# Mean nearest-neighbour distance, band gap and formation energy of crystals of two elements: calculated values

For 9 crystals of two elements, the mean nearest-neighbour distance, band gap and formation energy given here were obtained from calculations with r2SCAN+D3(BJ)-ATM, performed in the unnamed plane-wave code.

```
crystal,mean nearest-neighbour distance (Å),band gap (eV),formation energy (eV/atom)
HgSe (rock salt),2.8562,0.0,-0.136
LuTe (WC type),3.0361,0.0,-1.297
In4C3 (R-3m),2.2276,0.0,0.840
IrO2 (Pa-3),1.9943,0.0,-0.880
V2O5 (P-1),1.6633,2.2,-2.435
Ta2O5 (C2/c),1.8896,3.7,-3.102
Y2O3 (P-3m1),2.2659,4.7,-3.876
Li2O (antifluorite),1.9681,5.8,-2.040
SiO2 (P4_2/mnm),1.7577,6.6,-2.929
```

The formation energy ranges from −3.876 eV/atom for Y2O3 to 0.840 eV/atom for In4C3. Crystals with a higher formation energy generally have a smaller band gap, although the relation is not strict. A counterexample is provided by Li2O and Ta2O5. With a formation energy of −2.040 eV/atom, Li2O exceeds the −3.102 eV/atom of Ta2O5 in this respect, yet its band gap is larger: 5.8 eV, as opposed to 3.7 eV for Ta2O5. A comparison of averages gives a mean formation energy of −2.544 eV/atom for the 6 crystals that contain oxygen, against −0.198 eV/atom for all other entries.